The mean nearest-neighbour distance, density of states near the Fermi level and work function of films that contain silicon

The values in the table were not taken from experiment but calculated with optB88-vdW in CP2K: they gave the mean nearest-neighbour distance, density of states near the Fermi level and work function of 7 films that contain silicon.

| crystal | crystal structure | film | mean nearest-neighbour distance (Å) | DOS within 0.2 eV of the Fermi level (states/eV per atom) | work function (eV) |
|---|---|---|---|---|---|
| ScHf3Si4(100) | – | 14 Å, Sc at the surface | 2.565 | 0.49 | 2.6 |
| ZrSi(100) | Pnma | 6.9 Å | 2.579 | 0.60 | 3.1 |
| HfNi3Si4(001) | – | 11 Å, Hf at the surface | 2.344 | 0.36 | 4.6 |
| PdSi(001) | Pnma | 9.1 Å | 2.445 | 0.48 | 4.7 |
| CoNi3Si4(001) | – | 11 Å, Co at the surface | 2.275 | 0.38 | 4.8 |
| NiSi(001) | – | 11 Å, Ni at the surface | 2.281 | 0.39 | 4.8 |
| Ni3PdSi4(001) | – | 11 Å, Pd at the surface | 2.294 | 0.34 | 4.9 |

Crystals with a larger mean nearest-neighbour distance mostly had a smaller work function, though the tendency was not strict. For Ni3PdSi4(001) compared with CoNi3Si4(001), the tendency was reversed. The mean nearest-neighbour distance was 2.294 Å against 2.275 Å, while the work function was 4.9 eV against 4.8 eV, so Ni3PdSi4(001) had the larger mean nearest-neighbour distance and still the larger work function. At one end of the range stood Ni3PdSi4(001), with a work function of 4.9 eV, the largest work function in the table. At the other end stood ScHf3Si4(100), with 2.6 eV. For the 4 entries that contain nickel, the mean work function came to 4.8 eV, whereas the other entries gave 3.5 eV.